For 14 point defects in crystals that contain lithium I ran PBEsol calculations in VASP. The table gives the resulting change in volume per atom, distance to the site's neighbours and substitution energy.

| crystal | crystal structure | defect | change in volume (%) | mean distance to neighbours (Å) | substitution energy (eV) |
|---|---|---|---|---|---|
| Li2TaNbO6 | R3 | Pb-doped, cell of 40 atoms | 5.6 | 2.50 | 4.3 |
| LiTaO3 | R3c | W-doped, cell of 40 atoms | -0.1 | 1.95 | 3.4 |
| LiInO2 | I4_1/amd | Mn-doped, cell of 32 atoms | 2.0 | 2.18 | 2.9 |
| Li2NbAsO6 | R3 | W-doped, cell of 40 atoms | 1.0 | 1.95 | 2.4 |
| LiGaS2 | P-3m1 | P-doped, cell of 36 atoms | 0.4 | 2.54 | 2.4 |
| LiMnO2 | Pmmn | Sn-doped, cell of 32 atoms | 3.1 | 2.04 | 2.0 |
| Li3Sb | P6_3/mmc | Pb-doped, cell of 24 atoms | 2.0 | 3.11 | 1.9 |
| Li2O | antifluorite | Na-doped, cell of 24 atoms | 5.6 | 2.13 | 1.8 |
| Li4Zn4As3P | P-43m | Al-doped, cell of 24 atoms | 1.1 | 2.51 | 0.8 |
| Cs2LiYCl6 | Fm-3m | Rb-doped, cell of 40 atoms | -0.4 | 3.63 | 0.2 |
| RbLiS | P4/nmm | Cl-doped, cell of 24 atoms | 42.5 | 2.64 | 0.2 |
| LiBiCl6 | R-3 | Na-doped, cell of 32 atoms | 2.6 | 2.79 | 0.0 |
| Li2CdAu | Heusler | In-doped, cell of 32 atoms | 0.6 | 2.75 | -0.1 |
| Li11Mg | P-6m2 | Cd-doped, cell of 48 atoms | -1.2 | 3.01 | -0.6 |

Crystals with a larger distance to the site's neighbours mostly have a lower substitution energy. Pb-doped Li2TaNbO6 and W-doped Li2NbAsO6 go against this. Pb-doped Li2TaNbO6 has the larger distance to the site's neighbours (2.50 Å against 1.95 Å), yet its substitution energy is higher: 4.3 eV against 2.4 eV. Pb-doped Li2TaNbO6 has the highest substitution energy in the table, 4.3 eV. Cd-doped Li11Mg has the lowest, -0.6 eV. I treat the defects as neutral and take the pure elements as the source and sink of atoms.